# Table of transverse speed of sound and shear modulus for crystals that contain germanium

Calculated transverse speed of sound and shear modulus are given below for 15 crystals that contain germanium. All values were obtained with r2SCAN using the unnamed code.

| crystal | structure | transverse speed of sound (km/s) | shear modulus (GPa) |
|---|---|---|---|
| Hf6Ta2Si2GeC | C2 | 3.0 | 119 |
| WSiGe | P4/nmm | 4.0 | 179 |
| Si13Ge | R3 | 5.2 | 68 |
| NbWSi3Ge | P4mm | 4.4 | 165 |
| ZrGe2SnO8 | P-1 | 4.4 | 131 |
| Zn2Ge | antifluorite | 1.8 | 22 |
| Cu4SiGeTe6 | Cm | 2.1 | 26 |
| ZrGeO4 | Cmmm | 4.5 | 115 |
| Si6GeSn | Cm | 4.2 | 59 |
| CoGe2 | I4/mmm | 2.1 | 36 |
| Si7Ge8Sn | F-43m | 3.7 | 59 |
| ZnGeP2 | P-4m2 | 3.6 | 55 |
| GeSnO4 | P2_1/c | 4.3 | 131 |
| Sc4Au4Ge3Sn | P-43m | 2.3 | 47 |
| TaNbGe | P3m1 | 1.9 | 36 |

The highest transverse speed of sound here belongs to Si13Ge (5.2 km/s), and the lowest to Zn2Ge (1.8 km/s). The shear modulus and the transverse speed of sound tend to go up and down together across the table. Si13Ge does not follow this pattern: its transverse speed of sound is higher than that of WSiGe (5.2 km/s against 4.0 km/s), yet its shear modulus is lower (68 GPa against 179 GPa). Another exception is Si6GeSn, whose transverse speed of sound of 4.2 km/s is higher than the 3.0 km/s of Hf6Ta2Si2GeC, while its shear modulus of 59 GPa is nonetheless lower than that of Hf6Ta2Si2GeC, which is 119 GPa. Splitting the table, the 3 crystals that contain oxygen give a mean transverse speed of sound of 4.4 km/s, while the others give 3.2 km/s.